The table below lists the change in volume per atom and distance to the site's neighbours of 15 point defects in crystals that contain germanium, calculated with MACE-MPA-0+D3(BJ) in MACE 0.3.16.

| crystal | crystal structure | defect | change in volume (%) | mean distance to neighbours (Å) |
|---|---|---|---|---|
| HfGeO4 | Cmmm | 12.5% N | 1.2 | 1.9840 |
| MgTiAu2Ge2 | R3m | Sb-doped, cell of 24 atoms | 2.1 | 2.9855 |
| ZnCu2GeS4 | I-42m | 3.12% Cl | 0.6 | 2.5782 |
| In2Ge2O7 | C2/m | 10% Si | -1.2 | 1.6443 |
| Si6GeC5 | R3 | P-doped, cell of 48 atoms | -1.2 | 2.1884 |
| SiGeO4 | P2_1/c | Ag-doped, cell of 36 atoms | 3.7 | 2.0190 |
| Si3Ge3N8 | R3 | 12.5% C | 1.9 | 1.8370 |
| Ge3N4 | I-43d | C-doped, cell of 28 atoms | 0.5 | 1.8967 |
| SiGe5 | P3m1 | In-doped, cell of 24 atoms | 2.6 | 2.5804 |
| GeSnO4 | Cmmm | In-doped, cell of 24 atoms | 0.8 | 2.1183 |
| SiGeSnN4 | I2_12_12_1 | Ce-doped, cell of 28 atoms | -2.1 | 2.2367 |
| BaHgGeSe4 | Ama2 | Si-doped, cell of 28 atoms | -0.5 | 2.3011 |
| Co8Si7Ge | R3 | Pt-doped, cell of 32 atoms | 2.0 | 2.5999 |
| ZrHfGe2O8 | I-4 | 12.5% Ga | 0.6 | 1.8689 |
| Mg2GeO4 | spinel | Bi-doped, cell of 56 atoms | 3.0 | 2.1679 |

Among these crystals, Ag-doped SiGeO4 shows the largest change in volume per atom (3.7 %), while Ce-doped SiGeSnN4 shows the smallest (-2.1 %). The change in volume per atom and the distance to the site's neighbours of these crystals show no evident connection.